The table lists the volume per atom and density of 8 crystals of space group Immm that contain molybdenum, calculated with PBE in CP2K. PBE usually gives volumes slightly larger than measured, and so densities slightly too low.

| crystal | volume per atom (Å³) | density (g/cm³) |
|---|---|---|
| Ti2MoN3 | 9.807 | 6.6 |
| Ti3Mo2N5 | 9.835 | 6.8 |
| HfMo2N3 | 10.886 | 10.5 |
| Ni2Mo | 12.372 | 9.5 |
| La3Mo2N3O4 | 13.894 | 7.1 |
| Pt2Mo | 15.486 | 17.4 |
| AlMo3 | 15.659 | 8.3 |
| WMo3 | 15.825 | 12.4 |

The volume per atom ranges from 9.807 Å³ for Ti2MoN3 to 15.825 Å³ for WMo3. A tendency is seen for the density to be higher where the volume per atom is larger. An exception to this tendency is La3Mo2N3O4: its volume per atom is larger than that of HfMo2N3 (13.894 Å³ against 10.886 Å³), yet its density is lower (7.1 g/cm³ against 10.5 g/cm³). The density is calculated from the mean atomic mass in u divided by the volume per atom in Å³, multiplied by 1.6605 to convert to g/cm³. Of the crystals listed, 4 contain nitrogen. Their mean volume per atom is 11.105 Å³, against 14.835 Å³ for the remaining entries. Pt2Mo and AlMo3 have nearly the same volume per atom (15.486 Å³ and 15.659 Å³), but clearly different values of the density (17.4 g/cm³ and 8.3 g/cm³).